Calculated lattice parameter c, formation energy and mean nearest-neighbour distance across crystals of space group Pmn2_1 that contain boron

Below are 7 crystals of space group Pmn2_1 that contain boron. For each one the table gives the lattice parameter c, formation energy and mean nearest-neighbour distance, as calculated with PBEsol in the unnamed plane-wave code.

```
crystal  c (Å)  formation energy (eV/atom)  mean nearest-neighbour distance (Å)
HfNbB2   4.792                       -0.82                                2.138
HfTiB2   4.730                       -0.80                                2.121
B2PN     4.716                       -0.39                                1.673
HfVB2    4.619                       -0.75                                2.070
MnFeB2   4.028                       -0.51                                1.961
FeCoB2   3.920                       -0.45                                1.950
CoNiB2   3.877                       -0.39                                1.942
```

For lattice parameter c, the extremes are HfNbB2 (4.792 Å), with the largest value, and CoNiB2 (3.877 Å), with the smallest value. A higher formation energy mostly comes with a smaller lattice parameter c in this table, though not in every case.

Counterexample: B2PN, formation energy -0.39 eV/atom, lattice parameter c 4.716 Å, against MnFeB2, formation energy -0.51 eV/atom, lattice parameter c 4.028 Å. The formation energy is higher for B2PN, the lattice parameter c larger. Splitting the table, the 3 entries that contain hafnium come out at a mean lattice parameter c of 4.714 Å, compared with 4.135 Å for the remainder.